This table covers 11 crystals that contain tantalum. For each of them it gives the effective electron mass and density. The values come from revPBE calculations run in SIESTA.

| crystal | electron mass (mₑ) | density (g/cm³) |
|---|---|---|
| ScTaO4 (Cmc2_1) | 2.2 | 6.1 |
| NaLiTaNbO6 (R3) | 1.3 | 5.5 |
| Ta3N5 (Cmcm) | 0.4 | 9.7 |
| RbLiTa2O6 (Amm2) | 0.5 | 6.9 |
| TaTl3Se4 (I-43m) | 0.9 | 6.7 |
| TaGaO4 (Cmc2_1) | 0.7 | 6.6 |
| TaGaC2 (P6_3mc) | 0.6 | 8.1 |
| LaTi2TaO8 (I-4m2) | 1.1 | 5.5 |
| Na2TaNbO6 (R3) | 0.7 | 5.5 |
| KNaTaNbO6 (Pmmm) | 0.4 | 5.5 |
| LuYTa2O8 (P2) | 2.2 | 8.2 |

Sorting the crystals by density does not put them in any clear order of effective electron mass. The 8 crystals that contain oxygen have a mean density of 6.2 g/cm³. The others have a mean of 8.2 g/cm³. Compare TaGaC2 with LuYTa2O8. Their densities nearly match, 8.1 g/cm³ against 8.2 g/cm³. Their effective electron masses, 0.6 mₑ and 2.2 mₑ, are clearly apart.